Below you'll find minimum direct gap, density and effective hole mass for 13 crystals that contain scandium. These are calculated values (vdW-DF-C09, run in SIESTA).

| crystal | structure | minimum direct gap (eV) | density (g/cm³) | hole mass (mₑ) |
|---|---|---|---|---|
| ScSb3Te5Se | Pm | 0.54 | 6.06 | 0.1 |
| ScGe2SbSe5 | P3m1 | 0.70 | 5.42 | 0.4 |
| ScNbP2I2 | Pm | 0.75 | 4.67 | 0.6 |
| Sc2GaInO6 | P-3m1 | 2.00 | 5.00 | 0.6 |
| Sc2GeSb2Se7 | P-3m1 | 0.50 | 5.29 | 0.7 |
| ScAgBr4 | P2/m | 1.29 | 4.77 | 0.9 |
| ScAlBi2O6 | R3 | 1.71 | 7.36 | 1.0 |
| Sc2Zn2S5 | P-3m1 | 1.80 | 3.83 | 1.0 |
| ScAlO3 | R3c | 4.85 | 4.06 | 1.1 |
| LiScO2 | P6_3/mmc | 3.72 | 2.79 | 1.1 |
| ScGa5N6 | Cm | 2.09 | 5.48 | 1.2 |
| LaScO3 | P-6m2 | 1.70 | 4.17 | 1.5 |
| ScGaO3 | R3c | 3.72 | 5.03 | 2.0 |

Crystals with a larger effective hole mass mostly have a larger minimum direct gap as well, though not in every case. One exception is LaScO3 compared with Sc2GaInO6: the effective hole mass of LaScO3 is larger (1.5 mₑ against 0.6 mₑ), but its minimum direct gap is smaller, at 1.70 eV against 2.00 eV. Sc2GeSb2Se7 and ScGe2SbSe5 are another exception: Sc2GeSb2Se7 has the larger effective hole mass (0.7 mₑ against 0.4 mₑ), but its minimum direct gap is smaller (0.50 eV against 0.70 eV). The largest effective hole mass here belongs to ScGaO3, at 2.0 mₑ. The smallest effective hole mass belongs to ScSb3Te5Se, at 0.1 mₑ. The 3 crystals that contain selenium have a mean effective hole mass of 0.4 mₑ. The rest come to 1.1 mₑ.